Computed volume per atom, band gap, formation energy and density for a set of crystals that contain zinc

Here the calculated volume per atom, band gap, formation energy and density are shown for 16 crystals that contain zinc. The values come from HSE06 calculations carried out in VASP.

\begin{tabular}{lrrrrr}
\hline
crystal & structure & volume per atom (Å³) & band gap (eV) & formation energy (eV/atom) & density (g/cm³) \\
\hline
ZnGeO3 & Amm2 & 14.385 & 3.4 & -1.652 & 4.29 \\
ZnSiO3 & Amm2 & 13.101 & 4.8 & -2.323 & 3.59 \\
ZnInAgTe3 & Cm & 32.349 & 1.0 & -0.468 & 5.74 \\
Zn4PC4N7 & P1 & 14.586 & 3.7 & -0.032 & 3.12 \\
Zn3HgSe4 & P-4m2 & 24.603 & 1.5 & -0.718 & 6.01 \\
ZnPCN & Fdd2 & 18.632 & 2.6 & 0.193 & 2.73 \\
Zn2P3C2N & Cc & 21.120 & 1.7 & 0.354 & 2.57 \\
Zn3Sn & Cu3Au type & 18.245 & 0.0 & 0.142 & 7.16 \\
ZnCd3TeSe2S & Amm2 & 28.046 & 0.9 & -0.669 & 5.33 \\
ZnBeSe2 & Pmc2\_1 & 19.917 & 3.4 & -0.879 & 4.84 \\
Zn2GeSnP4 & I-4 & 21.405 & 2.0 & -0.256 & 4.32 \\
HfZnO3 & R-3 & 11.548 & 5.7 & -2.769 & 8.39 \\
Zn3CdSe4 & P-4m2 & 24.515 & 2.0 & -0.831 & 5.29 \\
MgZnS2 & R-3m & 23.020 & 3.0 & -0.962 & 2.77 \\
ZnSiSbAs & Pc & 24.436 & 1.3 & -0.140 & 4.93 \\
ZnBeTe2 & Pmc2\_1 & 25.481 & 2.4 & -0.530 & 5.37 \\
\hline
\end{tabular}

In this table, a larger volume per atom mostly goes along with a smaller band gap. This does not hold for ZnBeTe2 and Zn3Sn. Although ZnBeTe2 has the larger volume per atom of the two (25.481 Å³ against 18.245 Å³), its band gap is larger, at 2.4 eV against 0.0 eV.

Not every crystal considered here is necessarily one that can be made, and calculations like these do not settle the question. Some exist only on paper.